Here are 13 crystals of space group P-4m2 that contain oxygen with their mean nearest-neighbour distance, density and minimum direct gap, calculated with r2SCAN using VASP 6.6.1. Unlike the other columns, the mean atomic mass is simply worked out from the formula.

```
crystal	mean nearest-neighbour distance (Å)	density (g/cm³)	mean atomic mass (u)	minimum direct gap (eV)
Si3SnO8	1.63	2.365	27.6	4.3
Cs2K3NaTeO2	2.72	2.922	62.9	0.4
Cs2K3LiTeO2	2.58	3.090	61.1	0.9
TiGeO4	1.85	5.176	30.7	2.8
ZrGe3O8	1.87	5.872	36.4	2.1
Zr3HfO8	2.07	7.163	48.3	4.7
HfSiO4	1.86	7.419	45.1	3.3
ScTaO4	2.02	7.588	48.3	3.4
HfTiO4	1.98	7.745	48.4	2.9
TaAsO4	2.02	7.999	53.3	1.8
HfSn3O8	2.03	8.168	55.2	2.2
Hf3TiO8	2.01	9.226	59.3	2.8
HfPbO4	2.08	10.353	74.9	1.2
```

On the whole, the mean atomic mass falls as the minimum direct gap rises in this table. HfTiO4 and ZrGe3O8 go the other way. The minimum direct gap is 2.9 eV for HfTiO4 and 2.1 eV for ZrGe3O8, so larger for HfTiO4, but the mean atomic mass of HfTiO4 is higher, 48.4 u against 36.4 u.

Zr3HfO8 and TiGeO4 are another exception: Zr3HfO8 has the larger minimum direct gap (4.7 eV against 2.8 eV), yet its mean atomic mass is higher than that of TiGeO4 (48.3 u against 30.7 u). Of all the crystals here, Zr3HfO8 has the largest minimum direct gap (4.7 eV) and Cs2K3NaTeO2 the smallest (0.4 eV).